Results: formation energy, density and volume per atom of crystals that contain copper

This page collects the formation energy, density and volume per atom of 7 crystals that contain copper, as calculated with SevenNet-0 in SevenNet. The mean atomic mass depends only on the formula, so it is not an outcome of the calculations.

| crystal | formation energy (eV/atom) | density (g/cm³) | volume per atom (Å³) | mean atomic mass (u) |
|---|---|---|---|---|
| Cu2GeS3 (Cc) | -0.33 | 4.4 | 18.8 | 49 |
| Cu2AgF4 (Cmmm) | -1.16 | 5.2 | 14.3 | 44 |
| Ti2CuS4 (spinel) | -1.18 | 3.8 | 18.0 | 41 |
| CoCu (Cmmm) | 0.17 | 8.9 | 11.5 | 61 |
| TiCu (P4/nmm) | -0.17 | 6.4 | 14.4 | 56 |
| CoCu3 (Cmmm) | 0.12 | 8.9 | 11.6 | 62 |
| CuPbOF (P4/nmm) | -1.05 | 8.8 | 14.4 | 76 |

On the whole, crystals with a larger volume per atom have a lower density, though the trend is not strict. This does not hold for CuPbOF and Cu2AgF4. The volume per atom of CuPbOF is larger (14.4 Å³ against 14.3 Å³), but its density of 8.8 g/cm³ is higher than the 5.2 g/cm³ of Cu2AgF4.

Why is CuPbOF denser than Cu2AgF4 when its volume per atom is larger? Its average atomic mass is 76 u, against 44 u for Cu2AgF4, and that is what decides it. The volume per atom is largest for Cu2GeS3 and smallest for CoCu, at 18.8 Å³ and 11.5 Å³ respectively.